# Computed maximum zone-centre phonon frequency without LO shift, shear modulus and elastic constant C33 for crystals that contain strontium

With rigid-ion Morse in LAMMPS, the maximum zone-centre phonon frequency without LO shift, shear modulus and elastic constant C33 were calculated for 9 crystals that contain strontium. The table collects the results.

| crystal | structure | max. phonon at Γ, no LO shift (cm⁻¹) | shear modulus (GPa) | C33 (GPa) |
|---|---|---|---|---|
| BaSrZr2O6 | I-42m | 943 | 98 | 387.3 |
| Sr3ZrTi2O9 | P-3m1 | 899 | 92 | 307.3 |
| Sr2CaTi2O7 | I4mm | 709 | 70 | 225.2 |
| Sr2SiO4 | I4/mmm | 798 | 54 | 210.8 |
| BaSrTiO4 | I4mm | 656 | 49 | 181.5 |
| BaSr2O3 | P-3m1 | 454 | 37 | 102.5 |
| Sr3TiO5 | I4/mcm | 833 | 36 | 110.3 |
| Ba2SrO3 | P-3m1 | 437 | 32 | 91.3 |
| Ba4SrO5 | I4/m | 384 | 31 | 140.6 |

Sorting by shear modulus brings out a trend: the maximum zone-centre phonon frequency without LO shift is mostly higher where the shear modulus is higher, even if not in every case. One exception is Sr2CaTi2O7: its shear modulus is higher than that of Sr3TiO5 (70 GPa against 36 GPa), yet its maximum zone-centre phonon frequency without LO shift is lower, at 709 cm⁻¹ against 833 cm⁻¹.

Some of these crystals exist only on paper. The calculations do not tell whether all of them can be made.